Mean nearest-neighbour distance and surface energy computed for films that contain aluminium

The table below lists the mean nearest-neighbour distance and surface energy of 13 films that contain aluminium, calculated with MACE-MPA-0 in MACE.

\begin{tabular}{lrrrr}
\hline
crystal & crystal structure & film & mean nearest-neighbour distance (Å) & surface energy (J/m²) \\
\hline
Al4Ag3(100) & C2/m & 5.7 Å & 2.747 & 0.8 \\
AlGaBiSb(11-20) & R3m & 4.5 Å & 2.689 & 0.4 \\
Ti3Al2Mo(11-20) & P-3m1 & 8.9 Å & 2.669 & 1.8 \\
Al6Ni(11-20) & R-3m & 7.0 Å & 2.621 & 1.1 \\
Al4Ni(110) & I4/m & 4.3 Å & 2.496 & 1.0 \\
VMn2Al(110) & Heusler & 6.1 Å & 2.473 & 2.3 \\
AlCoPt(100) & I4mm & 6.9 Å & 2.435 & 1.7 \\
AlGaInP3(11-20) & P3m1 & 6.0 Å & 2.372 & 0.7 \\
Al5As2P3(100) & Imm2 & 7.9 Å & 2.355 & 0.7 \\
AlGa4P5(11-20) & R3m & 7.6 Å & 2.345 & 0.7 \\
GaAlN2(010) & Pmc2\_1 & 11.0 Å & 1.879 & 1.6 \\
Li3AlGa2O6(010) & Cm & 9.2 Å & 1.806 & 0.7 \\
LiAlO2(001) & P4\_12\_12 & 9.4 Å & 1.781 & 1.5 \\
\hline
\end{tabular}

Reading down the surface energy column, the highest value is that of VMn2Al(110), 2.3 J/m², and the lowest value is that of AlGaBiSb(11-20), 0.4 J/m². Plotting the surface energy against the mean nearest-neighbour distance for these entries gives no recognizable trend. Of the crystals in the table, 3 contain phosphorus. Their mean surface energy is 0.7 J/m², against 1.3 J/m² for the others. The mean nearest-neighbour distance hardly separates AlGaBiSb(11-20) (2.689 Å) from Ti3Al2Mo(11-20) (2.669 Å). The surface energy does: 0.4 J/m² against 1.8 J/m².